Crystals that contain arsenic: mean nearest-neighbour distance and density

For 17 crystals that contain arsenic I calculated the mean nearest-neighbour distance and density with PBEsol, running the calculations in VASP. The table lists the results. Note on the mean atomic mass: it is derived from the formula, not from the calculations.

```
crystal              mean nearest-neighbour distance (Å)  mean atomic mass (u)  density (g/cm³)
AlB3AsN3 (P3m1)                                   1.7127                    22             4.17
Rb2Al2As2O7 (Imm2)                                1.9507                    37             3.47
Al2InAsN2 (P3m1)                                  2.0437                    45             5.01
B8Sb4As3P (I-4m2)                                 2.1035                    52             5.59
CoCuSi2As2 (R3m)                                  2.4086                    55             6.02
Li4In2SbAs (P4/mmm)                               2.8593                    57             5.07
SiAs2 (Pa-3)                                      2.4563                    59             5.39
Mo2AsPO (P2/m)                                    2.0864                    63             6.17
CoNiAs2 (Pmma)                                    2.3822                    67             8.20
Ca3Ag3As2P (P-6)                                  2.7547                    69             5.72
Ga8Sb2As3P3 (Pm)                                  2.4172                    70             5.04
Al4In2Sb4AsP (Cm)                                 2.6000                    78             4.55
GeSnAs2 (I-42d)                                   2.5572                    85             5.91
Zn4HgAs3 (P4/mmm)                                 2.6154                    86             7.07
AlIn2SbAs2 (Imm2)                                 2.6003                    88             5.14
Ca3Hg3As2P (P-62m)                                2.8897                   100             7.25
SrAg4SbAs (R3m)                                   2.7846                   102             7.96
```

I see a tendency for crystals with a higher mean atomic mass to have a larger mean nearest-neighbour distance too, with some exceptions. Against this tendency, the mean nearest-neighbour distance of GeSnAs2 (2.5572 Å) is smaller than that of Li4In2SbAs (2.8593 Å), although GeSnAs2 has a higher mean atomic mass (85 u against 57 u). Of all the crystals here, Ca3Hg3As2P has the largest mean nearest-neighbour distance (2.8897 Å) and AlB3AsN3 the smallest mean nearest-neighbour distance (1.7127 Å).